### The change in volume per atom, distance to the site's neighbours and gap between filled and empty levels of selenium-doped crystals that contain nitrogen

For 10 selenium-doped crystals that contain nitrogen, the table gives the change in volume per atom, distance to the site's neighbours and gap between filled and empty levels as calculated with PBEsol in the unnamed code.

```
crystal   crystal structure                      defect  change in volume (%)  mean distance to neighbours (Å)  gap between filled and empty levels (eV)
InN               rock salt  Se-doped, cell of 32 atoms                  5.75                             2.57                                       0.0
Mg3BN3             P6_3/mmc  Se-doped, cell of 56 atoms                  3.78                             2.43                                       0.0
Sc2AlN3              P4/mmm  Se-doped, cell of 48 atoms                  4.68                             2.43                                       0.0
Ga6PN5                   Cm  Se-doped, cell of 24 atoms                  6.73                             2.40                                       0.0
MgSiN2               Pna2_1  Se-doped, cell of 32 atoms                  5.35                             2.31                                       0.3
Si3Ge3N8                 Cc  Se-doped, cell of 28 atoms                  6.92                             2.26                                       0.0
GaN                wurtzite  Se-doped, cell of 36 atoms                  2.09                             2.19                                       0.1
Ge3N4                P6_3/m  Se-doped, cell of 42 atoms                  0.65                             1.99                                       1.2
ZnCN2                 I-42d  Se-doped, cell of 32 atoms                  4.71                             1.91                                       0.7
Y2C3N6                 C2/m  Se-doped, cell of 33 atoms                  4.91                             1.79                                       0.5
```

Where the distance to the site's neighbours is larger, the gap between filled and empty levels is mostly smaller. A counterexample is Se-doped Ge3N4, whose distance to the site's neighbours of 1.99 Å is larger than the 1.79 Å of Se-doped Y2C3N6, while its gap between filled and empty levels, 1.2 eV, is larger than the 0.5 eV found for Se-doped Y2C3N6.